# A table of static permittivity and formation energy for crystals that contain titanium

The table below collects the static permittivity and formation energy for 14 crystals that contain titanium, computed with PBEsol in Quantum ESPRESSO.

```
crystal                static relative permittivity  formation energy (eV/atom)
TiO2 (Pnma)                                    13.2                     -3.1028
TiSi4GeN8 (F-43m)                              15.2                     -1.0191
TiZnO3 (R-3)                                   25.7                     -2.4770
Ba2HfTiO6 (Fm-3m)                              70.3                     -3.3514
HfTiO4 (P2_1)                                  25.7                     -3.3488
Ti2CN4 (P-3m1)                                 29.9                     -0.9712
NaTiCuN2 (P-4m2)                               15.8                     -0.6563
BaTi2PbO6 (Amm2)                              103.8                     -2.8136
TiPtSn (half-Heusler)                          25.3                     -0.8507
ZrTiO4 (I4_1/a)                                33.2                     -3.3374
TiO2 (P4_12_12)                                 7.1                     -3.0413
TiSi5N8 (F-43m)                                15.3                     -1.1510
TiO2 (P3_221)                                   8.2                     -3.0328
TiPdGe (half-Heusler)                          26.2                     -0.6680
```

- If we look down the static permittivity column, BaTi2PbO6 has the highest static permittivity, 103.8, while TiO2 (P4_12_12) has the lowest static permittivity, 7.1.
- Knowing the formation energy of one of these crystals wouldn't let us guess its static permittivity with any confidence.
- Look at Ba2HfTiO6 and HfTiO4. Their formation energy is nearly the same (-3.3514 eV/atom, -3.3488 eV/atom), but the static permittivity is not: 70.3 for Ba2HfTiO6, 25.7 for HfTiO4.